Calculations with vdW-DF-cx in SIESTA gave the band gap and lattice parameter a of 9 crystals of space group P-4m2 that contain germanium, which are listed here. Unlike the other columns, the mean atomic mass follows directly from the formula.

| crystal | band gap (eV) | mean atomic mass (u) | a (Å) |
|---|---|---|---|
| GeSnPb2 | 0.0 | 151.4 | 4.6626 |
| Ge2SnPb | 0.0 | 117.8 | 4.4469 |
| VGe2Sn | 0.0 | 78.7 | 4.2809 |
| NbGe2Sn | 0.0 | 89.2 | 4.2526 |
| SiGe2Sn | 0.0 | 73.0 | 4.1547 |
| Si2GeSn | 0.2 | 61.9 | 4.1154 |
| Si3Ge | 0.3 | 39.2 | 3.9212 |
| Si7Ge | 0.5 | 33.7 | 3.8993 |
| ZrGeO4 | 0.8 | 38.0 | 3.4690 |

The lattice parameter a ranges from 3.4690 Å for ZrGeO4 to 4.6626 Å for GeSnPb2. Crystals with a larger lattice parameter a tend to have a higher mean atomic mass. The tendency does not hold for VGe2Sn and NbGe2Sn. Although VGe2Sn has the larger lattice parameter a, 4.2809 Å compared with 4.2526 Å, its mean atomic mass of 78.7 u is lower than the 89.2 u of NbGe2Sn. The mean lattice parameter a is 4.3189 Å among the 6 crystals that contain tin and 3.7632 Å among the others.